In the following table I have gathered the density and volume per atom of 14 crystals that contain copper, which were obtained from PBE calculations carried out in GPAW. Unlike the other columns, the mean atomic mass was not calculated but taken from the formula of each crystal.

```
crystal,density (g/cm³),volume per atom (Å³),mean atomic mass (u)
Cu2SnS3 (Imm2),4.57,20.7,57.00
InCuO (Cmme),5.76,18.7,64.79
CuSi2P3 (P3m1),3.19,18.5,35.44
CuGe (P6/mmm),6.91,16.4,68.09
Al3Cu2 (P-3m1),4.59,15.1,41.61
Cu2S (F-43m),5.90,14.9,53.05
CoCuSeO (R3m),6.20,14.6,54.36
Cu3Pd7 (C2),10.70,14.5,93.56
AlCu2Pt (Cmmm),10.58,13.7,87.29
TiGaCu6 (P4/mmm),7.92,13.1,62.36
Al2CoCu (P4/mmm),5.84,12.6,44.11
ZnCu3 (Cu3Au type),8.48,12.5,64.00
AlNiCu2 (Cmmm),7.18,12.3,53.19
NiCu7 (Cmmm),8.80,11.9,62.94
```

In most cases, the crystals with a higher density are the ones whose volume per atom is smaller, so the two properties tend to change in opposite directions. One exception can be seen when comparing Cu3Pd7 with AlNiCu2. Although Cu3Pd7 has the higher density (10.70 g/cm³ against 7.18 g/cm³), its volume per atom of 14.5 Å³ is larger than that of AlNiCu2, which is 12.3 Å³.

The reason Cu3Pd7 is denser than AlNiCu2, despite its larger volume per atom, lies entirely in the atomic masses. The atoms of Cu3Pd7 weigh 93.56 u on average, compared with 53.19 u for AlNiCu2, and because density equals mean atomic mass divided by volume per atom, this outweighs the difference in volume. The volume per atom ranges from 11.9 Å³ for NiCu7, which has the smallest volume per atom, up to 20.7 Å³ for Cu2SnS3, which has the largest volume per atom. In terms of density, InCuO and Al2CoCu are almost the same (5.76 g/cm³ against 5.84 g/cm³), whereas their volume per atom is clearly different (18.7 Å³ against 12.6 Å³).